## On the minimum optical phonon frequency, elastic constant C33 and elastic constant C13 of crystals of space group P-6m2

The following table gives calculated values of the minimum optical phonon frequency, elastic constant C33 and elastic constant C13 for 9 crystals of space group P-6m2. All calculations were carried out with PET-OMat-S in UPET 0.3.1.

```
crystal      min. optical phonon at Γ (cm⁻¹)  C33 (GPa)  C13 (GPa)
Ga3InC3                                76.73        218         41
TaNb4C5                                51.66        570        168
VCo2Ir2Ge                             −45.54        372        130
V2SeS                                 194.92        275         89
Ta4AlInC2                              55.39        299        122
TaZnN2                                 52.61        542         48
TiNbC2                                144.18        509        147
HfCo6Si3Ge3                           −83.49        465        100
Tl3BrCl2                               19.62         32         14
```

Of all the crystals listed, V2SeS had the highest minimum optical phonon frequency and HfCo6Si3Ge3 the lowest. Across these crystals, the elastic constant C33 did not follow the minimum optical phonon frequency in any recognisable way. In the table of phonon frequencies, a negative entry stood for an imaginary frequency, and such a frequency showed that the structure was not stable in this form.